### Calculated values: elastic constant C12 and Young's modulus of crystals that contain copper

For 15 crystals that contain copper I calculated elastic constant C12 and Young's modulus with PET-OMat-S. The runs were done in UPET, and the results are in the table.

| crystal | structure | C12 (GPa) | Young's modulus (GPa) |
|---|---|---|---|
| ZnFeCuMo | P4mm | 82.78 | 155.5 |
| CoNiCu2 | P4mm | 74.89 | 183.2 |
| ZrZnCu2S4 | I-4 | 63.98 | 55.1 |
| AlCuAg | P3m1 | 91.28 | 86.1 |
| Cu2SnBi | P-6m2 | 63.05 | 73.7 |
| CoCuSn2 | P-3m1 | 89.18 | 94.1 |
| CoCuSn2 | P-6m2 | 75.19 | 86.1 |
| CuIr | R-3m | 176.78 | 245.7 |
| Al3NiCuRu | P3m1 | 113.03 | 88.4 |
| Al2CoCu | R3m | 97.39 | 130.3 |
| Ti3Co4Cu | R-3m | 135.57 | 121.9 |
| Ga2Cu | P4/mmm | 35.20 | 50.9 |
| Al7Ni2Cu3Ru2 | P4mm | 119.60 | 181.5 |
| Cu4GeTe5 | R-3m | 49.80 | 63.7 |
| Co2Ni3Cu3 | P-4m2 | 154.33 | 192.8 |

Elastic constant C12 tends to follow Young's modulus: the entries with a higher Young's modulus mostly show a higher elastic constant C12. Compare CoNiCu2 with Al3NiCuRu: Young's modulus 183.2 GPa against 88.4 GPa, so CoNiCu2 has the higher Young's modulus. Its elastic constant C12, 74.89 GPa, is still lower than the 113.03 GPa of Al3NiCuRu. Elastic constant C12 ranges from 35.20 GPa for Ga2Cu to 176.78 GPa for CuIr.